Defect formation energy, outward shift of the neighbours, maximum shift of a host atom and gap between filled and empty levels of point defects in crystals that contain tungsten

For 6 point defects in crystals that contain tungsten, the defect formation energy, outward shift of the neighbours, maximum shift of a host atom and gap between filled and empty levels were calculated with r2SCAN using the unnamed code. The results are given in the table.

```
crystal,crystal structure,defect,defect formation energy (eV),mean outward shift of neighbours (Å),max. shift of a host atom (Å),gap between filled and empty levels (eV)
W4SeS7,–,"S vacancy (site 2 of 3), sheet, cell of 35 atoms",3.154,-0.024,0.09,1.3
Ba2CaWO6,I4/m,"Ba-on-Ca antisite, cell of 40 atoms",2.751,0.150,0.35,3.3
WO3,P4/ncc,"O vacancy (next to 1 W), cell of 31 atoms",0.568,0.582,0.58,0.0
W2MoS6,–,"S vacancy (next to 2 Mo and 1 W), sheet, cell of 26 atoms",3.068,-0.018,0.07,1.0
WMoS4,–,"S vacancy (next to 2 Mo and 1 W), sheet, cell of 35 atoms",3.018,-0.014,0.09,1.1
W2MoSeS5,–,"S vacancy (site 3 of 5), sheet, cell of 26 atoms",3.099,-0.016,0.07,0.9
```

A larger maximum shift of a host atom is mostly accompanied by a larger outward shift of the neighbours in this table. Although the maximum shift of a host atom of the S vacancy in W4SeS7 (0.09 Å) is larger than that of the S vacancy in W2MoSeS5 (0.07 Å), the outward shift of the neighbours of the S vacancy in W4SeS7 (−0.024 Å) is smaller than that of the S vacancy in W2MoSeS5 (−0.016 Å). The pure elements serve as the reference for exchanged atoms, and all defects are neutral.